Listed below are 9 crystals of space group I4_1/amd together with their formation energy and band gap. These quantities were computed with LDA, and the calculations were run in SIESTA.

<table>
<tr><th>crystal</th><th>formation energy (eV/atom)</th><th>band gap (eV)</th></tr>
<tr><td>ZrS2</td><td>-1.745</td><td>0.00</td></tr>
<tr><td>NiO2</td><td>-0.880</td><td>0.00</td></tr>
<tr><td>Ge2Sn</td><td>0.041</td><td>0.00</td></tr>
<tr><td>InAgSe2</td><td>-0.327</td><td>0.00</td></tr>
<tr><td>ZrHfO4</td><td>-3.970</td><td>3.45</td></tr>
<tr><td>TaBO4</td><td>-3.290</td><td>3.54</td></tr>
<tr><td>YAsO4</td><td>-2.631</td><td>3.61</td></tr>
<tr><td>HfGeO4</td><td>-2.946</td><td>4.06</td></tr>
<tr><td>SiO2</td><td>-3.061</td><td>6.35</td></tr>
</table>

Among the crystals in the table, Ge2Sn has the highest formation energy, at 0.041 eV/atom, and ZrHfO4 has the lowest formation energy, at -3.970 eV/atom. In general, the formation energy tends to be lower where the band gap is larger. A counterexample is provided by HfGeO4 and ZrHfO4. With a band gap of 4.06 eV, HfGeO4 exceeds the 3.45 eV of ZrHfO4 in this respect, yet its formation energy is higher: -2.946 eV/atom, as opposed to -3.970 eV/atom for ZrHfO4. On average, the formation energy is -2.796 eV/atom for the 6 crystals that contain oxygen and -0.677 eV/atom for the others.